# Calculated mean nearest-neighbour distance and density of crystals that contain cadmium

Calculations with MACE-MPA-0, carried out in MACE 0.3.16, provide the mean nearest-neighbour distance and density of the 14 crystals that contain cadmium listed in the table below. Whereas the other quantities were calculated, the mean atomic mass is fixed by the chemical formula.

```
crystal,structure,mean nearest-neighbour distance (Å),density (g/cm³),mean atomic mass (u)
HfCdO3,cubic perovskite,2.2141,8.23,68
In2CdSe4,I-42m,2.6562,5.10,94
MgZn4CdO6,P3,2.0090,5.25,41
CdHgAsI,R3m,2.7110,6.10,129
MgSc2Ga2CdO8,Pm,2.0065,4.81,35
Cd7Ge,P4/mmm,3.1525,7.98,107
HfCd2SiO6,Cm,1.9660,7.63,53
HfAl2CdO6,P-3m1,1.9154,6.41,44
Mg2ZnCd5O8,Cm,2.0651,5.54,50
ZnCdSi2O6,Cm,1.8486,5.47,33
ZnCdSn2As4,I-4,2.5639,5.34,89
HfCd2SnO6,P4/mmm,2.1674,7.65,62
ZnCdSnO4,Pmc2_1,2.0710,6.82,51
CaCd2P2,P-3m1,2.7202,4.72,65
```

The largest mean nearest-neighbour distance in the table belongs to Cd7Ge, at 3.1525 Å, while the smallest is that of ZnCdSi2O6, at 1.8486 Å. On the whole, the mean nearest-neighbour distance is larger where the mean atomic mass is higher. The tendency does not hold for In2CdSe4 and CaCd2P2. The mean atomic mass is 94 u for In2CdSe4 and 65 u for CaCd2P2, but the mean nearest-neighbour distance of In2CdSe4, 2.6562 Å, is smaller than the 2.7202 Å of CaCd2P2. Another case of this kind concerns HfCd2SiO6 and MgZn4CdO6. Of the two, HfCd2SiO6 has the higher mean atomic mass, 53 u as opposed to 41 u, whereas its mean nearest-neighbour distance is smaller: 1.9660 Å against 2.0090 Å for MgZn4CdO6.